## Band gap, lattice parameter b and lattice parameter a for crystals of space group Imm2 that contain germanium

Calculations with HSE06 in the unnamed plane-wave code supplied the band gap, lattice parameter b and lattice parameter a shown here for 8 crystals of space group Imm2 that contain germanium. The mean atomic mass needs no calculation beyond the formula itself.

```
crystal         band gap (eV)    b (Å)  a (Å)  mean atomic mass (u)
Zr3Mn3Ir3SiGe2           1.57  13.0640  4.356                    99
Zr3Mn3Ir3Si2Ge           1.73  13.0111  4.338                    95
Ag2GeTeS2                1.00  12.0654  4.136                    80
SiGe5                    0.96  11.9619  3.988                    65
Ge5C                     0.00  11.2701  3.734                    63
W4SiGe7                  0.00   9.3421  4.669                   106
W4Si3Ge5                 0.00   9.2639  4.630                    99
W4Si7Ge                  0.00   9.1104  4.554                    84
```

In general, a higher mean atomic mass goes with a larger lattice parameter a in this table. Zr3Mn3Ir3SiGe2 and W4Si7Ge run against this tendency: Zr3Mn3Ir3SiGe2 has the higher mean atomic mass of the two (99 u against 84 u), yet its lattice parameter a is smaller (4.356 Å against 4.554 Å). The 3 crystals that contain tungsten have a mean lattice parameter a of 4.618 Å, the others one of 4.110 Å. Among all entries, W4SiGe7 shows the largest lattice parameter a (4.669 Å) and Ge5C the smallest (3.734 Å).